## Computed effective hole mass, minimum direct gap and effective electron mass for a set of single layers that contain selenium

This entry collects the effective hole mass, minimum direct gap and effective electron mass of 8 single layers that contain selenium. The values are results of LDA calculations performed with VASP. The crystal structures had previously been relaxed with PBE+D3(BJ), and these calculations were made on the relaxed structures.

<table>
<tr><th>crystal</th><th>hole mass (mₑ)</th><th>minimum direct gap (eV)</th><th>electron mass (mₑ)</th></tr>
<tr><td>ZrSnSe3S</td><td>0.276</td><td>0.91</td><td>0.550</td></tr>
<tr><td>As4Se3S3</td><td>0.402</td><td>0.92</td><td>0.138</td></tr>
<tr><td>GaInSeS</td><td>0.273</td><td>1.20</td><td>0.190</td></tr>
<tr><td>GaTlTeSe</td><td>3.349</td><td>1.24</td><td>0.127</td></tr>
<tr><td>InBiSe3</td><td>0.422</td><td>1.37</td><td>0.135</td></tr>
<tr><td>As2Se3</td><td>0.406</td><td>1.58</td><td>0.942</td></tr>
<tr><td>InSe</td><td>3.715</td><td>1.61</td><td>0.169</td></tr>
<tr><td>GaSe</td><td>3.067</td><td>1.99</td><td>0.146</td></tr>
</table>

Crystals with a larger minimum direct gap tend, on the whole, to have a larger effective hole mass as well. Compare As2Se3 and GaTlTeSe: the minimum direct gap is larger for As2Se3 (1.58 eV against 1.24 eV), whereas the effective hole mass of As2Se3 is smaller (0.406 mₑ against 3.349 mₑ). This does not follow the tendency.

As2Se3 and InSe have nearly the same minimum direct gap (1.58 eV and 1.61 eV) but clearly different values of effective hole mass (0.406 mₑ and 3.715 mₑ). The 3 crystals that contain sulfur have a mean minimum direct gap of 1.01 eV, while the remaining crystals have a mean of 1.56 eV.